## Computed density of states near the Fermi level and maximum atomic spin moment across point defects in crystals that contain nickel

The density of states near the Fermi level and maximum atomic spin moment of 7 point defects in crystals that contain nickel follow, all computed in the unnamed code with r2SCAN.

| crystal | crystal structure | defect | DOS within 0.4 eV of the Fermi level (states/eV per atom) | max. spin moment of an atom (μB) |
|---|---|---|---|---|
| Ni3Pt2Ru | C2/m | 16.7% Cu | 0.89 | 1.1 |
| Co2NiMo2 | I4/mmm | Zn-doped, cell of 25 atoms | 0.80 | 1.8 |
| CoNiB | Ima2 | 12.5% Mn | 0.67 | 3.1 |
| MnNi3 | Cu3Au type | Fe-doped, cell of 32 atoms | 0.63 | 3.6 |
| MnFeNi3Pd3 | Pmmm | 16.7% Li | 0.48 | 4.0 |
| MnFe2NiB2 | Fmm2 | Cu-doped, cell of 36 atoms | 0.47 | 2.9 |
| MnNi3O4 | P2/m | Fe-doped, cell of 32 atoms | 0.13 | 4.1 |

Across the table, maximum atomic spin moments and densities of states near the Fermi level mostly move in opposite directions. Compare Fe-doped MnNi3 with Cu-doped MnFe2NiB2: the maximum atomic spin moment of Fe-doped MnNi3 is larger at 3.6 μB (against 2.9 μB), but its density of states near the Fermi level of 0.63 states/eV per atom is higher than the 0.47 states/eV per atom of Cu-doped MnFe2NiB2. Of the crystals listed, 4 contain manganese. Their mean maximum atomic spin moment is 3.6 μB, that of the others 2.0 μB.